## Crystals of four elements compared by mean nearest-neighbour distance and Poisson's ratio

What follows is a table of mean nearest-neighbour distance and Poisson's ratio for 19 crystals of four elements, all of it calculated with PET-OMat-S in UPET.

| crystal | mean nearest-neighbour distance (Å) | Poisson's ratio |
|---|---|---|
| V2Mo2Si7Ge (Cm) | 2.59 | 0.196 |
| Li2La2Si2Sn (Cmc2_1) | 2.79 | 0.229 |
| NbWAs2P2 (Cm) | 2.54 | 0.240 |
| K3Zn2HgSb3 (R32) | 3.03 | 0.244 |
| Zr4Co4Sb3As (P-43m) | 2.60 | 0.248 |
| TiTa3NbC5 (Imm2) | 2.21 | 0.255 |
| AlGaBiSb (P3m1) | 2.73 | 0.257 |
| Sr3CdFe2O6 (C2/m) | 2.19 | 0.271 |
| ZrTi6PtSi8 (Pm) | 2.50 | 0.295 |
| NbSnPbC (P3m1) | 2.32 | 0.305 |
| CsLaSn2S6 (P4/mmm) | 2.73 | 0.312 |
| Co2NiCu4Pt (P4mm) | 2.52 | 0.317 |
| Zn2Cd3SeS4 (R3m) | 2.48 | 0.330 |
| TiNbAl3Co3 (P-4m2) | 2.64 | 0.332 |
| NiPdSiGe (P2_1/m) | 2.37 | 0.352 |
| SiGeSn4N8 (Pm) | 1.91 | 0.360 |
| MgMnTeSe (Pmm2) | 2.62 | 0.362 |
| AlFeNiAg (F-43m) | 2.61 | 0.414 |
| Zn2AuIrGe2 (R3m) | 2.56 | 0.417 |

I looked for a link between the mean nearest-neighbour distance and the Poisson's ratio in these crystals and did not find a clear one.